Calculated distance to the site's neighbours, change in volume per atom and gap between filled and empty levels are given below for 15 point defects in crystals that contain oxygen. All values were obtained with HSE06 using the unnamed plane-wave code.

\begin{tabular}{lrrrrr}
\hline
crystal & crystal structure & defect & mean distance to neighbours (Å) & change in volume (\%) & gap between filled and empty levels (eV) \\
\hline
Ta2O5 & Pmmn & 25\% V & 1.930 & -3.2 & 3.139 \\
AuPO4 & C2/c & Ge-doped, cell of 36 atoms & 1.784 & -1.2 & 1.987 \\
HfO2 & P4\_2/nmc & 12.5\% Fe & 1.848 & -1.0 & 1.406 \\
ZrSiO4 & I4\_1/a & Ge-doped, cell of 48 atoms & 1.750 & 0.8 & 5.998 \\
LaVO4 & I4\_1/amd & Ti-doped, cell of 36 atoms & 1.803 & 0.8 & 0.000 \\
BaGeB2O6 & R-3 & 7.14\% Al & 1.773 & 1.0 & 5.995 \\
SrRuP2O8 & C2/m & Ge-doped, cell of 36 atoms & 1.748 & 1.5 & 0.346 \\
LiLa2FeO6 & R-3 & Rh-doped, cell of 40 atoms & 1.923 & 1.7 & 1.518 \\
Bi2SeO2 & I4/mmm & 20\% Te & 3.580 & 2.0 & 0.953 \\
Sc2O3 & C2/m & Se-doped, cell of 45 atoms & 2.509 & 3.4 & 3.921 \\
LuVO4 & I4\_1/a & 3.12\% Se & 2.219 & 4.3 & 2.594 \\
LiTaO3 & R3c & P-doped, cell of 40 atoms & 2.427 & 4.3 & 1.839 \\
BaWO4 & I4\_1/a & S-doped, cell of 24 atoms & 2.191 & 4.9 & 4.749 \\
Zn2BiSbO6 & R-3 & Se-doped, cell of 30 atoms & 2.609 & 8.4 & 3.668 \\
BaZrO3 & cubic perovskite & 16.7\% P & 2.612 & 11.7 & 0.000 \\
\hline
\end{tabular}

No clear trend links the gap between filled and empty levels to the distance to the site's neighbours among these crystals. A similar distance to the site's neighbours does not guarantee a similar gap between filled and empty levels: Ge-doped AuPO4 and BaGeB2O6 with 7.14% Al have a distance to the site's neighbours of 1.784 Å and 1.773 Å, but a gap between filled and empty levels of 1.987 eV and 5.995 eV.